The rows hold 13 films with (001) faces. Their density of states near the Fermi level and surface energy are calculated values, obtained with PBEsol in GPAW.

<table>
<tr><th>crystal</th><th>crystal structure</th><th>film</th><th>DOS within 0.2 eV of the Fermi level (states/eV per atom)</th><th>surface energy (J/m²)</th></tr>
<tr><td>Ta3Si4Ge2(001)</td><td>C222</td><td>19.9 Å</td><td>0.53</td><td>2.6</td></tr>
<tr><td>CuAsS(001)</td><td>Pnma</td><td>10.7 Å</td><td>0.43</td><td>1.1</td></tr>
<tr><td>Cu(001)</td><td>fcc</td><td>14.3 Å</td><td>0.28</td><td>1.8</td></tr>
<tr><td>Mo(001)</td><td>bcc</td><td>7.8 Å</td><td>1.38</td><td>3.7</td></tr>
<tr><td>HfNi(001)</td><td>Cmcm</td><td>8.0 Å</td><td>0.83</td><td>2.3</td></tr>
<tr><td>ZrPt(001)</td><td>Cmcm</td><td>12.8 Å</td><td>0.72</td><td>2.1</td></tr>
<tr><td>SiP2(001)</td><td>Pa-3</td><td>5.7 Å</td><td>0.11</td><td>0.7</td></tr>
<tr><td>Nb(001)</td><td>bcc</td><td>9.8 Å</td><td>1.02</td><td>2.6</td></tr>
<tr><td>Ba2BiSb2(001)</td><td>Immm</td><td>15.0 Å</td><td>0.50</td><td>0.7</td></tr>
<tr><td>WP(001)</td><td>Pnma</td><td>6.2 Å</td><td>0.79</td><td>2.5</td></tr>
<tr><td>ZrSi2(001)</td><td>Cmcm</td><td>7.3 Å</td><td>0.39</td><td>1.7</td></tr>
<tr><td>InAs(001)</td><td>rock salt</td><td>14.1 Å</td><td>0.60</td><td>0.5</td></tr>
<tr><td>HfN(001)</td><td>rock salt</td><td>4.5 Å</td><td>0.47</td><td>1.8</td></tr>
</table>

- No crystal in the table exceeds Mo(001) in surface energy, at 3.7 J/m². None falls below InAs(001), at 0.5 J/m².
- Where the surface energy is higher, the density of states near the Fermi level is mostly higher too.
- Compare Cu(001) with InAs(001). The surface energy is 1.8 J/m² for Cu(001) and 0.5 J/m² for InAs(001). The density of states near the Fermi level is 0.28 states/eV per atom and 0.60 states/eV per atom. So Cu(001) has the higher surface energy and yet the lower density of states near the Fermi level.